This section reports the maximum zone-centre phonon frequency without LO shift and lattice parameter a of 18 crystals with the rock-salt structure. The values were calculated with VASP, using r2SCAN+rVV10.

| crystal | max. phonon at Γ, no LO shift (cm⁻¹) | a (Å) |
|---|---|---|
| PbTe | 41.4 | 6.4911 |
| CdSe | 98.6 | 5.6660 |
| RbI | 81.7 | 7.3175 |
| ZrAs | 232.4 | 5.4483 |
| GeSn | 135.0 | 5.7213 |
| MgSe | 190.1 | 5.4491 |
| ZrC | 411.0 | 4.7055 |
| KI | 110.2 | 7.0137 |
| SnSb | 78.8 | 6.1122 |
| ZrSi | 355.0 | 5.3919 |
| TiN | 531.1 | 4.2319 |
| KCl | 157.9 | 6.2348 |
| HgS | 136.0 | 5.5024 |
| HfC | 426.8 | 4.6275 |
| NbN | 390.5 | 4.4035 |
| ScAs | 238.0 | 5.4664 |
| ScN | 314.3 | 4.4996 |
| TaC | 540.8 | 4.4623 |

When the crystals are compared in pairs, the one with the larger lattice parameter a usually has the lower maximum zone-centre phonon frequency without LO shift. A counterexample is KI, whose lattice parameter a (7.0137 Å) is larger than that of SnSb (6.1122 Å) but whose maximum zone-centre phonon frequency without LO shift (110.2 cm⁻¹) is higher than the value for SnSb (78.8 cm⁻¹). Similarly, the results for KCl and CdSe do not fit the tendency. With 6.2348 Å and 5.6660 Å, respectively, the lattice parameter a is larger for KCl, but the maximum zone-centre phonon frequency without LO shift of KCl, 157.9 cm⁻¹, is higher than that of CdSe, 98.6 cm⁻¹.